Results for crystals of space group P1: volume per atom and shear modulus

The table below lists volume per atom and shear modulus for 12 crystals of space group P1. All values were calculated at the PET-MAD-S 1.6+D3(BJ) level with UPET.

| crystal | volume per atom (Å³) | shear modulus (GPa) |
|---|---|---|
| ScAl3B2N6 | 9.06 | 133.4 |
| MgZnSiGeN4 | 10.87 | 107.4 |
| Al2Ga3InN6 | 11.56 | 105.8 |
| YAl6GaIn4N12 | 12.50 | 83.5 |
| Mo3Se2S4 | 18.85 | 34.1 |
| Al4Cu4TeSe3S4 | 20.20 | 30.6 |
| AlGa3In2As5P | 23.75 | 36.3 |
| Al2Ga8Sb6AsP3 | 25.05 | 36.5 |
| Al2Ga8Sb6As3P | 25.66 | 35.3 |
| Nb2Br3Cl5 | 26.29 | 8.8 |
| GaIn2Se3 | 27.55 | 17.0 |
| HfTiBr5Cl3 | 29.22 | 7.3 |

There is a tendency for the shear modulus to be lower in crystals whose volume per atom is larger, with some exceptions. The tendency does not hold for Al2Ga8Sb6AsP3 compared with Mo3Se2S4. With a larger volume per atom (25.05 Å³, against 18.85 Å³ for Mo3Se2S4), Al2Ga8Sb6AsP3 has a higher shear modulus, 36.5 GPa against 34.1 GPa. One more exception is given by Al2Ga8Sb6As3P and Al4Cu4TeSe3S4. Although the volume per atom of Al2Ga8Sb6As3P is larger (25.66 Å³ compared with 20.20 Å³), the shear modulus of Al2Ga8Sb6As3P is higher (35.3 GPa compared with 30.6 GPa). Splitting the table by whether the crystals contain nitrogen gives mean shear moduli of 107.5 GPa for those 4 crystals and 25.7 GPa for the others. In this table the shear modulus is highest for ScAl3B2N6 and lowest for HfTiBr5Cl3, with values of 133.4 GPa and 7.3 GPa. Whether each of these crystals can be synthesised is not shown by calculations of this kind, and some are known only on paper.